## Computed band gap, elastic constant C33 and density of states near the Fermi level of crystals that contain lanthanum

This entry records band gap, elastic constant C33 and density of states near the Fermi level of 12 crystals that contain lanthanum. The values were calculated with PBEsol, using VASP.

| crystal | band gap (eV) | C33 (GPa) | DOS within 0.2 eV of the Fermi level (states/eV per atom) |
|---|---|---|---|
| LaAl4 (I4/mmm) | 0.0 | 124 | 0.50 |
| LaAl3Pd2 (P6/mmm) | 0.0 | 215 | 0.47 |
| LaB2C2 (P4/mbm) | 0.0 | 225 | 0.19 |
| LaAl3Ag2 (P6/mmm) | 0.0 | 182 | 0.30 |
| LaAgSb2 (P4/nmm) | 0.0 | 81 | 0.26 |
| LaAg3B2 (P6/mmm) | 0.0 | 172 | 0.47 |
| LaCuSb2 (P4/nmm) | 0.0 | 82 | 0.31 |
| LaCd (CsCl type) | 0.0 | 99 | 1.28 |
| LaAuSb2 (P4/nmm) | 0.0 | 90 | 0.30 |
| LaP (NiAs type) | 0.0 | 157 | 0.14 |
| LaGaRu (P4/nmm) | 0.0 | 86 | 0.47 |
| LaMgBN (P4/nmm) | 0.0 | 259 | 0.34 |

At the top of the range in elastic constant C33 stood LaMgBN with 259 GPa, and at the bottom LaAgSb2 with 81 GPa. Sorting by density of states near the Fermi level gave no clear order in elastic constant C33. Of the crystals listed, 3 contain boron. Their mean elastic constant C33 was 219 GPa, that of the others 124 GPa. Going down the group in LaCuSb2 82 GPa, LaAgSb2 81 GPa, LaAuSb2 90 GPa, the elastic constant C33 followed no single direction.

The band gaps from PBEsol are likely to be smaller than measured band gaps, as is usual for this method.